## Table: distance to the site's neighbours and maximum atomic spin moment of arsenic-doped crystals

This table gives calculated values of the distance to the site's neighbours and maximum atomic spin moment for 6 arsenic-doped crystals. All calculations were carried out with r2SCAN+D3(BJ)-ATM in the unnamed plane-wave code.

```
crystal	crystal structure	defect	mean distance to neighbours (Å)	max. spin moment of an atom (μB)
ZnCu2SiS4	Pmn2_1	As-doped, cell of 32 atoms	2.334	0.18
ZnS	P6_3mc	As-doped, cell of 48 atoms	2.561	0.38
ZrSiO4	I4_1/a	As-doped, cell of 24 atoms	2.242	0.33
TiO2	Pnma	As-doped, cell of 24 atoms	2.483	0.39
CaO	rock salt	As-doped, cell of 32 atoms	2.640	0.47
MgAl2O4	Cmcm	As-doped, cell of 70 atoms	2.255	0.38
```

The largest distance to the site's neighbours here is that of As-doped CaO, 2.640 Å, and the smallest is found for As-doped ZrSiO4, 2.242 Å. As the distance to the site's neighbours becomes larger, the maximum atomic spin moment mostly becomes larger too, with some exceptions. As-doped ZnCu2SiS4 and As-doped ZrSiO4 go against this tendency. The distance to the site's neighbours is larger for As-doped ZnCu2SiS4 (2.334 Å) than for As-doped ZrSiO4 (2.242 Å), whereas the maximum atomic spin moment of As-doped ZnCu2SiS4, 0.18 μB, is smaller than that of As-doped ZrSiO4, 0.33 μB.